Computed band gap, effective hole mass and mean nearest-neighbour distance across crystals that contain caesium

The values below are band gap, effective hole mass and mean nearest-neighbour distance of 9 crystals that contain caesium, computed with LDA as implemented in SIESTA. The mean atomic mass requires no calculation beyond the formula itself.

| crystal | structure | band gap (eV) | hole mass (mₑ) | mean atomic mass (u) | mean nearest-neighbour distance (Å) |
|---|---|---|---|---|---|
| CsNa2As | Heusler | 0.651 | 0.192 | 63 | 3.26 |
| CsNa2P | Heusler | 0.826 | 0.274 | 52 | 3.21 |
| Cs2CdPbI6 | Fm-3m | 0.913 | 0.444 | 135 | 3.18 |
| Cs2AgBiBr6 | Fm-3m | 0.996 | 0.318 | 106 | 2.95 |
| Cs2ZrI5Br | I4mm | 1.348 | 0.554 | 119 | 3.00 |
| Cs3TaNb2O9 | P4mm | 1.433 | 1.548 | 61 | 2.09 |
| Cs2Pb2Br3Cl3 | Cm | 1.925 | 0.428 | 103 | 2.98 |
| CsRb2TaO8 | I-42m | 3.263 | 3.711 | 51 | 1.85 |
| Cs5KCl6 | C2/m | 5.157 | 1.109 | 76 | 3.35 |

Of all entries, CsRb2TaO8 has the largest effective hole mass, 3.711 mₑ, and CsNa2As the smallest, 0.192 mₑ. Most crystals with a larger effective hole mass also show a larger band gap, although the pattern is not strict. Compare Cs2ZrI5Br and Cs2Pb2Br3Cl3: the effective hole mass is 0.554 mₑ for Cs2ZrI5Br and 0.428 mₑ for Cs2Pb2Br3Cl3, yet the band gap of Cs2ZrI5Br, 1.348 eV, is smaller than that of Cs2Pb2Br3Cl3, 1.925 eV. Band gaps from LDA are usually lower than the measured ones.